Formation energy, mean nearest-neighbour distance and density of states near the Fermi level for a set of crystals that contain cobalt

The table below lists the formation energy, mean nearest-neighbour distance and density of states near the Fermi level of 11 crystals that contain cobalt, calculated with LDA in GPAW.

\begin{tabular}{lrrrr}
\hline
crystal & structure & formation energy (eV/atom) & mean nearest-neighbour distance (Å) & DOS within 0.2 eV of the Fermi level (states/eV per atom) \\
\hline
CoMo2 & fluorite & 0.608 & 2.44 & 1.3 \\
CoWSi & half-Heusler & -0.185 & 2.37 & 1.4 \\
TiCo4Mo & F-43m & -0.197 & 2.42 & 1.7 \\
NbAl6Co & C2/m & -0.272 & 2.61 & 0.4 \\
CoMoSi & half-Heusler & -0.297 & 2.36 & 1.5 \\
TiNbCo4 & F-43m & -0.327 & 2.44 & 1.5 \\
Ti2TaCo3 & P4/mmm & -0.384 & 2.48 & 0.9 \\
TiAl5Co & P4/mmm & -0.470 & 2.49 & 0.4 \\
Al3Co2Ag & P4/mmm & -0.481 & 2.48 & 0.5 \\
TiCoNiIr & Pmmm & -0.537 & 2.55 & 0.9 \\
Al2CoNi & P4/mmm & -0.676 & 2.44 & 0.5 \\
\hline
\end{tabular}

The largest mean nearest-neighbour distance in the table belongs to NbAl6Co (2.61 Å), the smallest to CoMoSi (2.36 Å). Density of states near the Fermi level and mean nearest-neighbour distance tend to move in opposite directions here, with some exceptions. Compare Ti2TaCo3 with Al2CoNi. The density of states near the Fermi level of Ti2TaCo3 is higher (0.9 states/eV per atom against 0.5 states/eV per atom), yet its mean nearest-neighbour distance (2.48 Å) is larger than that of Al2CoNi (2.44 Å).